**On the defect formation energy, maximum shift of a host atom and density of states near the Fermi level of point defects in crystals that contain platinum**

Calculations with rev-vdW-DF2 in VASP yield the defect formation energy, maximum shift of a host atom and density of states near the Fermi level for 15 point defects in crystals that contain platinum. These values make up the table.

```
crystal	crystal structure	defect	defect formation energy (eV)	max. shift of a host atom (Å)	DOS within 0.4 eV of the Fermi level (states/eV per atom)
NiPtTe2	R3m	Ni-on-Pt antisite, +1.5% biaxial strain in the (0001) plane, cell of 28 atoms	0.38	0.16	0.545
PdPtTe2	R3m	Pd interstitial, cell of 29 atoms	0.00	0.14	0.483
PtTe	R-3m	Te interstitial, cell of 29 atoms	2.26	2.27	0.452
TaPtSe4	P-3m1	Pt interstitial, cell of 25 atoms	0.89	0.37	0.414
PtSnTe4	P2/m	Pt-on-Sn antisite, cell of 24 atoms	-0.54	0.26	0.411
TiPtSe2S2	P-3m1	S-on-Pt antisite, cell of 24 atoms	1.44	0.04	0.404
PtTeSe	P-3m1	Te-on-Se antisite, cell of 24 atoms	-0.05	0.12	0.375
PtSe2	CdI2 type	Se interstitial, +2.4% biaxial strain in the (0001) plane, cell of 28 atoms	2.48	1.46	0.350
Pt3TeSe4S	Cm	Te-on-Pt antisite (next to 2 S and 4 Se), cell of 27 atoms	1.41	0.33	0.316
Pt2TeSeS2	P3m1	S-on-Pt antisite (next to 3 S and 3 Se), cell of 24 atoms	1.77	0.18	0.273
PtSnSe3S	P3m1	H interstitial, cell of 25 atoms	0.44	0.19	0.272
Pt2Se3S	P3m1	H interstitial, cell of 25 atoms	0.66	0.47	0.266
Pt2SnSe6	P-3m1	O interstitial, cell of 37 atoms	-0.55	0.55	0.212
PtSeS	P3m1	O interstitial, cell of 37 atoms	-0.10	0.35	0.202
ZrPtSe2S2	P3m1	Se-on-S antisite (next to 3 Zr), cell of 24 atoms	0.53	0.03	0.145
```

Sorting the crystals by defect formation energy leaves their densities of states near the Fermi level without a recognizable pattern. A mean density of states near the Fermi level of 0.294 states/eV per atom holds for the 11 crystals that contain selenium. The rest have a mean of 0.473 states/eV per atom. The Pt-on-Sn antisite in PtSnTe4 and the O interstitial in Pt2SnSe6 have nearly the same defect formation energy, -0.54 eV and -0.55 eV. Their densities of states near the Fermi level differ clearly, at 0.411 states/eV per atom and 0.212 states/eV per atom. All defects considered here carry no charge. Their energies are given for exchange of atoms with the pure elements.